Shear modulus and isotopically pure lattice thermal conductivity at 300 K in a set of crystals that contain tellurium

The table below gives the shear modulus and isotopically pure lattice thermal conductivity at 300 K of 6 crystals that contain tellurium. I calculated all values with PET-OMAD-S in UPET 0.3.1.

```
crystal      structure  shear modulus (GPa)  lattice thermal conductivity at 300 K, single isotopes (W/(m K))
Be4Te3Se         P-4m2                41.73                                                             66.84
BeTe          wurtzite                40.62                                                            141.35
ZnAg2GeTe4         I-4                16.39                                                              1.47
Mg2Zn2CdTe5      I-4m2                15.60                                                              6.00
MgCd2Te3          P3m1                11.83                                                              4.98
CsLiTe          P4/nmm                 7.90                                                              0.96
```

At 41.73 GPa, the shear modulus of Be4Te3Se is the highest in the set. The lowest shear modulus belongs to CsLiTe, with 7.90 GPa. A higher isotopically pure lattice thermal conductivity at 300 K usually goes together with a higher shear modulus in this table. BeTe does not fit this tendency: its isotopically pure lattice thermal conductivity at 300 K is higher than that of Be4Te3Se (141.35 W/(m K) against 66.84 W/(m K)), yet its shear modulus is lower (40.62 GPa against 41.73 GPa).